Minimum direct gap, electron affinity and ionisation energy computed for films with (001) faces that contain oxygen

Using VASP 6.6.1 at the PBE level, we obtain the minimum direct gap, electron affinity and ionisation energy for 7 films with (001) faces that contain oxygen. The table below summarizes them.

```
crystal      crystal structure                   film  minimum direct gap (eV)  electron affinity (eV)  ionisation energy (eV)
MgGeO3(001)               C2/m                 17.2 Å                    1.395                    4.86                     6.3
AlGaO3(001)               C2/m                 22.4 Å                    1.660                    5.51                     7.0
NbNO(001)               P2_1/c                 10.3 Å                    1.690                    5.16                     6.8
LuNbO4(001)               P2_1                  5.3 Å                    2.656                    1.52                     3.9
LuScO3(001)               C2/m                 11.7 Å                    3.924                    2.14                     6.1
Li2HIO(001)               Pnma                  6.6 Å                    3.937                    2.08                     6.0
KClO4(001)                   –  7 Å, O at the surface                    5.434                    2.03                     7.5
```

Among these crystals, AlGaO3(001) has the largest electron affinity, 5.51 eV, and LuNbO4(001) the smallest, 1.52 eV. On the whole, the electron affinity falls as the minimum direct gap rises, although the trend admits exceptions. Li2HIO(001) and LuNbO4(001) depart from the trend. With a minimum direct gap of 3.937 eV, Li2HIO(001) exceeds LuNbO4(001) (2.656 eV), yet the electron affinity of Li2HIO(001), 2.08 eV, is larger than that of LuNbO4(001), 1.52 eV.